## Lattice parameter a, lattice parameter b and maximum atomic spin moment for crystals of space group P2/m

The table lists the lattice parameter a, lattice parameter b and maximum atomic spin moment of 13 crystals of space group P2/m. All values were calculated with r2SCAN in the unnamed code.

```
crystal      a (Å)   b (Å)  max. spin moment of an atom (μB)
Ti3VO8       4.593  2.9246                               0.8
Ti3TaO8      4.648  3.0041                               0.3
HfTiMo2O8    4.679  3.1444                               1.0
NbMo3O8      4.685  3.1635                               1.3
Fe3Co2Ni7    4.986  3.4955                               3.1
MnFe2Co2Ni7  4.999  3.5186                               3.4
Mn3Co2Ni7    5.031  3.5891                               3.5
TiCrMo2N4    5.047  2.9496                               2.4
MnRhP4       5.091  2.7979                               0.6
Hf2TiCrN4    5.273  3.1129                               2.1
In4Co7Au     5.347  4.2976                               2.2
NaCr2S4      5.883  3.4481                               2.6
SrEuO2       6.272  3.6064                               6.7
```

- A larger maximum atomic spin moment usually goes with a larger lattice parameter b in this table.
- Not all pairs follow the trend. Fe3Co2Ni7 has a larger maximum atomic spin moment than In4Co7Au (3.1 μB vs. 2.2 μB). Its lattice parameter b is smaller, though: 3.4955 Å vs. 4.2976 Å.
- The maximum atomic spin moment spans from 0.3 μB for Ti3TaO8 to 6.7 μB for SrEuO2.

Calculations of this kind do not show whether all of these crystals can be made. Some of them exist only on paper.